# Crystals that contain lanthanum compared by formation energy, mean nearest-neighbour distance and density of states near the Fermi level

Below are the formation energy, mean nearest-neighbour distance and density of states near the Fermi level of 14 crystals that contain lanthanum. Each value comes from an optB88-vdW calculation carried out in SIESTA.

<table>
<tr><th>crystal</th><th>structure</th><th>formation energy (eV/atom)</th><th>mean nearest-neighbour distance (Å)</th><th>DOS within 0.2 eV of the Fermi level (states/eV per atom)</th></tr>
<tr><td>LiLaZn4Ge4</td><td>P4mm</td><td>-0.24</td><td>2.65</td><td>0.196</td></tr>
<tr><td>CsLaTa2O6</td><td>Fm-3m</td><td>-3.13</td><td>2.22</td><td>0.310</td></tr>
<tr><td>LaZn5</td><td>P6/mmm</td><td>-0.33</td><td>2.70</td><td>0.413</td></tr>
<tr><td>La2GaPt2As</td><td>Imm2</td><td>-1.15</td><td>2.75</td><td>0.470</td></tr>
<tr><td>La2Ag3Pt3</td><td>Amm2</td><td>-0.58</td><td>2.90</td><td>0.481</td></tr>
<tr><td>La2In3Pt3</td><td>Amm2</td><td>-0.70</td><td>2.93</td><td>0.484</td></tr>
<tr><td>La2Zn3Pt3</td><td>Amm2</td><td>-0.76</td><td>2.74</td><td>0.508</td></tr>
<tr><td>La2Cd3Pt3</td><td>Amm2</td><td>-0.69</td><td>2.92</td><td>0.572</td></tr>
<tr><td>LaScIr4</td><td>F-43m</td><td>-0.74</td><td>2.83</td><td>0.606</td></tr>
<tr><td>LaIn</td><td>CsCl type</td><td>-0.51</td><td>3.43</td><td>0.623</td></tr>
<tr><td>La2GaNi2As</td><td>Imm2</td><td>-0.78</td><td>2.67</td><td>0.652</td></tr>
<tr><td>La2AuPt</td><td>Amm2</td><td>-1.04</td><td>3.09</td><td>0.825</td></tr>
<tr><td>La2MgCdAg4</td><td>P4/mmm</td><td>-0.29</td><td>3.11</td><td>0.946</td></tr>
<tr><td>LaCd</td><td>CsCl type</td><td>-0.34</td><td>3.38</td><td>1.261</td></tr>
</table>

On the whole, the mean nearest-neighbour distance is larger where the density of states near the Fermi level is higher, although the rule is not strict. La2GaNi2As and La2Ag3Pt3 provide a counterexample. The density of states near the Fermi level of La2GaNi2As is higher (0.652 states/eV per atom against 0.481 states/eV per atom), but the mean nearest-neighbour distance of La2GaNi2As is smaller (2.67 Å against 2.90 Å). Of the crystals in the table, LaCd has the highest density of states near the Fermi level, at 1.261 states/eV per atom, while LiLaZn4Ge4 has the lowest, at 0.196 states/eV per atom. Among the crystals, 3 contain cadmium. Their density of states near the Fermi level averages 0.926 states/eV per atom, while that of the others averages 0.506 states/eV per atom.